### Point defects in crystals that contain sulfur: maximum atomic spin moment, density of states near the Fermi level, change in volume per atom and distance to the site's neighbours

This table collects 6 point defects in crystals that contain sulfur together with their maximum atomic spin moment, density of states near the Fermi level, change in volume per atom and distance to the site's neighbours. The values come from calculations with PBE+D3(BJ), run in the unnamed plane-wave code.

```
crystal,crystal structure,defect,max. spin moment of an atom (μB),DOS within 0.4 eV of the Fermi level (states/eV per atom),change in volume (%),mean distance to neighbours (Å)
V2TeSeS2,P3m1,25% In,0.76,0.59,5.39,2.9857
VMoS4,P-3m1,12.5% Br,0.64,0.46,2.33,2.6614
NbWSeS3,P3m1,"Cr-doped, cell of 24 atoms",1.32,0.30,-1.68,2.4108
VSnS4,P2/m,"Al-doped, cell of 24 atoms",0.65,0.44,-1.96,2.4015
VMoTeS3,P3m1,"Cr-doped, cell of 24 atoms",0.56,0.42,-1.02,2.2998
ScVSe2S2,P3m1,"N-doped, cell of 24 atoms",0.35,0.46,-1.21,1.9589
```

The largest change in volume per atom belongs to V2TeSeS2 with 25% In (5.39 %), and the smallest to Al-doped VSnS4 (−1.96 %). As a general tendency, the density of states near the Fermi level is higher where the change in volume per atom is larger. Cr-doped NbWSeS3 and Al-doped VSnS4 go against this. With −1.68 %, Cr-doped NbWSeS3 has the larger change in volume per atom (for Al-doped VSnS4 it is −1.96 %), but the density of states near the Fermi level of Cr-doped NbWSeS3, 0.30 states/eV per atom, is lower than that of Al-doped VSnS4, 0.44 states/eV per atom.